Crystals of space group I4/m: calculated density and maximum zone-centre phonon frequency without LO shift

I ran r2SCAN calculations in the unnamed code for 9 crystals of space group I4/m, and the table gives the density and maximum zone-centre phonon frequency without LO shift that came out of them.

| crystal | density (g/cm³) | max. phonon at Γ, no LO shift (cm⁻¹) |
|---|---|---|
| Ca2ZrTiO6 | 4.3 | 834.4 |
| ZrTi4N5 | 5.8 | 623.6 |
| LuSc4N5 | 6.0 | 576.7 |
| Sr2HfSnO6 | 7.0 | 806.7 |
| Ba2TaBiO6 | 8.0 | 777.0 |
| LaTaPb2O6 | 9.0 | 789.4 |
| CrNi4 | 9.1 | 290.1 |
| Ni4Mo | 9.7 | 261.3 |
| TiAu4 | 16.4 | 202.1 |

A higher maximum zone-centre phonon frequency without LO shift usually goes with a lower density here. LaTaPb2O6 and LuSc4N5 go against this: with 789.4 cm⁻¹ against 576.7 cm⁻¹, LaTaPb2O6 has the higher maximum zone-centre phonon frequency without LO shift, while its density (9.0 g/cm³) is higher than that of LuSc4N5 (6.0 g/cm³). The tendency is likewise broken by Sr2HfSnO6 and ZrTi4N5: the maximum zone-centre phonon frequency without LO shift is higher for Sr2HfSnO6 (806.7 cm⁻¹) than for ZrTi4N5 (623.6 cm⁻¹), but the density is higher for Sr2HfSnO6 (7.0 g/cm³) than for ZrTi4N5 (5.8 g/cm³). The mean maximum zone-centre phonon frequency without LO shift is 801.9 cm⁻¹ for the 4 crystals that contain oxygen and 390.8 cm⁻¹ for all other crystals here.